We begin with a table of 9 lithium vacancies, giving the defect formation energy and maximum gap near the Fermi level of each as calculated with PBEsol in the program Quantum ESPRESSO.

```
crystal     crystal structure                                                                                defect  defect formation energy (eV)  max. gap near the Fermi level (eV)
LiF                 rock salt                                                          Li vacancy, cell of 53 atoms                         6.782                                 9.0
LiTaO3                    R-3                                                          Li vacancy, cell of 39 atoms                         5.583                                 4.4
Li2TaSbO6                  R3                                            Li vacancy (site 1 of 2), cell of 39 atoms                         5.226                                 3.1
Li3AlGa2O6               C2/m                                            Li vacancy (site 2 of 2), cell of 35 atoms                         4.942                                 4.4
Li4GeO4                  Cmcm                                            Li vacancy (site 1 of 2), cell of 35 atoms                         4.320                                 4.3
Li7NbO6                    R3                                            Li vacancy (site 3 of 3), cell of 27 atoms                         4.210                                 3.8
LiAg3O2                  Ibam                                                          Li vacancy, cell of 23 atoms                         3.491                                 0.9
LiH                      R-3m                 Li vacancy, −2.4% biaxial strain in the (111) plane, cell of 53 atoms                         2.195                                 2.8
Li3Sb                P6_3/mmc  Li vacancy (9-fold site), +2.4% biaxial strain in the (0001) plane, cell of 23 atoms                         0.869                                 0.4
```

Looking down the defect formation energy column, the values run from 0.869 eV for the Li vacancy in Li3Sb up to 6.782 eV for the Li vacancy in LiF. Crystals with a larger maximum gap near the Fermi level tend, on the whole, to have a higher defect formation energy as well. Compare the Li vacancy in Li4GeO4 with the Li vacancy in Li2TaSbO6. The maximum gap near the Fermi level of the Li vacancy in Li4GeO4 is larger (4.3 eV against 3.1 eV), while its defect formation energy is lower (4.320 eV against 5.226 eV).